# Calculated volume per atom, density and minimum optical phonon frequency of crystals that contain indium

Calculated values (SevenNet-l3i5, SevenNet 0.13.0) of the volume per atom, density and minimum optical phonon frequency for 9 crystals that contain indium follow. The formula alone determines the mean atomic mass given in the table.

```
crystal	mean atomic mass (u)	volume per atom (Å³)	density (g/cm³)	min. optical phonon at Γ (cm⁻¹)
LiIn (Fd-3m)	60.9	20.549	4.920	101.4
YGa2InO6 (Cm)	43.9	12.804	5.696	73.1
AlInAs2 (R3m)	72.9	26.570	4.557	60.3
In5SbAs4 (Cm)	99.6	30.926	5.346	37.1
Rb6AlInO6 (Cm)	53.6	21.866	4.072	27.5
BaCaInRuO6 (F-43m)	48.9	13.837	5.872	-197.1
In2CdSiO6 (P-6m2)	46.6	13.169	5.878	-207.7
LaLuIn2O6 (I-42m)	64.0	13.741	7.728	-246.3
In2Pt10SeC (Pmmm)	162.2	16.177	16.655	-248.8
```

Minimum optical phonon frequency ranges from −248.8 cm⁻¹ for In2Pt10SeC to 101.4 cm⁻¹ for LiIn. Minimum optical phonon frequency and density tend to move in opposite directions in this table. YGa2InO6 goes against this: its minimum optical phonon frequency is higher than that of Rb6AlInO6 (73.1 cm⁻¹ against 27.5 cm⁻¹), yet its density is higher (5.696 g/cm³ against 4.072 g/cm³). A negative value in the phonon column marks an imaginary frequency. The structure in this form is therefore not stable.